# Band gaps of crystals that contain oxygen

The table below lists the band gaps of 10 crystals that contain oxygen, calculated with G0W0@PBE in ABINIT. Each crystal structure was first relaxed with PBEsol, and the calculations were then performed on the relaxed structures. The mean atomic mass is determined by the formula and does not depend on the calculations.

| crystal | structure | mean atomic mass (u) | band gap (eV) |
|---|---|---|---|
| MgZn2O3 | P-3m1 | 33.8 | 3.4 |
| LaNbO4 | P-4m2 | 49.3 | 2.3 |
| SnPbO3 | Amm2 | 74.8 | 2.5 |
| Li3OF | Pm-3m | 11.2 | 7.8 |
| KAgH2O2 | Pm | 30.2 | 2.7 |
| SiGeO4 | F-43m | 27.5 | 7.4 |
| KNbO3 | cubic perovskite | 36.0 | 2.4 |
| NbBiO4 | Cmmm | 61.0 | 2.1 |
| SnSiO4 | P-4m2 | 35.1 | 2.9 |
| TiO2 | I4_1/amd | 26.6 | 3.6 |

On the whole, the band gap is smaller where the mean atomic mass is higher. Compare SnPbO3 with LaNbO4: SnPbO3 has the higher mean atomic mass (74.8 u against 49.3 u) but the larger band gap (2.5 eV against 2.3 eV). Of the crystals in the table, 3 contain niobium. Their mean band gap is 2.3 eV, whereas that of the rest is 4.3 eV.